The following table gathers calculated band gaps for 8 crystals of space group Pm. The calculations were performed in Quantum ESPRESSO at the BLYP level. All structures had been relaxed beforehand at the r2SCAN level. Unlike the other columns, the mean atomic mass is fixed by the formula alone and was not calculated.

| crystal | band gap (eV) | mean atomic mass (u) |
|---|---|---|
| K2GeSnI6 | 2.0 | 103.09 |
| PdPt2RuSi4 | 0.0 | 88.75 |
| CoPdPt2Si4 | 0.0 | 83.48 |
| NiPdPt2Si4 | 0.0 | 83.45 |
| La2In2N3F3 | 1.5 | 60.65 |
| CoNi2PtSi4 | 0.0 | 60.47 |
| La2Y2N3F3 | 1.4 | 55.46 |
| Al2Ga2SbP3 | 0.7 | 51.01 |

No evident connection between the mean atomic mass and the band gap emerges from these values. A similar mean atomic mass does not guarantee a similar band gap: La2In2N3F3 (60.65 u) and CoNi2PtSi4 (60.47 u) have band gaps of 1.5 eV and 0.0 eV respectively. Those crystals that contain silicon, 4 in number, average 0.0 eV in band gap, whereas the rest average 1.4 eV.